## Table of formation energy and volume per atom for crystals that contain silver

For this table I ran CP2K 2026.2 with LDA on 7 crystals that contain silver and took their formation energy and volume per atom from the output. I added the mean atomic mass for comparison, but it comes straight from the formula rather than from the calculations.

```
crystal     structure  formation energy (eV/atom)  mean atomic mass (u)  volume per atom (Å³)
InAgBi2         P-6m2                      0.0856                   160                  27.2
InCuAgSn           Pm                      0.0443                   101                  18.8
Al3Ag5             C2                     -0.0881                    78                  15.8
InAgTeS    I2_12_12_1                     -0.3409                    96                  27.5
CaAgP           P-62m                     -0.8562                    60                  18.6
AlAgS2          I-42d                     -0.8787                    50                  20.1
Y2ScAg3O6        C2/m                     -2.5044                    54                  14.8
```

There is a loose tendency for crystals with a higher mean atomic mass to have a higher formation energy too. I'd point out InAgTeS and Al3Ag5 as a counterexample. InAgTeS has a mean atomic mass of 96 u and Al3Ag5 one of 78 u, while their formation energies are -0.3409 eV/atom and -0.0881 eV/atom, so the formation energy of InAgTeS is lower.

With LDA, calculated volumes usually come out slightly too small, so the densities are slightly too high.